### The volume per atom and formation energy of crystals of two elements as calculated

I used SevenNet 0.13.0 with SevenNet-l3i5+D3(BJ) to calculate the volume per atom and formation energy of 10 crystals of two elements. The table collects the results.

| crystal | structure | volume per atom (Å³) | formation energy (eV/atom) |
|---|---|---|---|
| RuSe2 | Pnnm | 18.1 | -0.44 |
| GaS | R-3m | 21.5 | -0.73 |
| PtF4 | Fdd2 | 13.1 | -1.22 |
| ZnO | zinc blende | 12.1 | -1.44 |
| SnO2 | CdI2 type | 13.3 | -1.56 |
| In2O3 | Pbcn | 12.6 | -1.63 |
| GeO2 | P3_221 | 13.8 | -1.65 |
| In2O3 | Ia-3 | 13.4 | -1.66 |
| SiO2 | P6_222 | 13.8 | -2.81 |
| CaF2 | fluorite | 13.6 | -4.05 |

No crystal here has a formation energy above that of RuSe2 (-0.44 eV/atom) or below that of CaF2 (-4.05 eV/atom). In these data the volume per atom shows no clear dependence on the formation energy.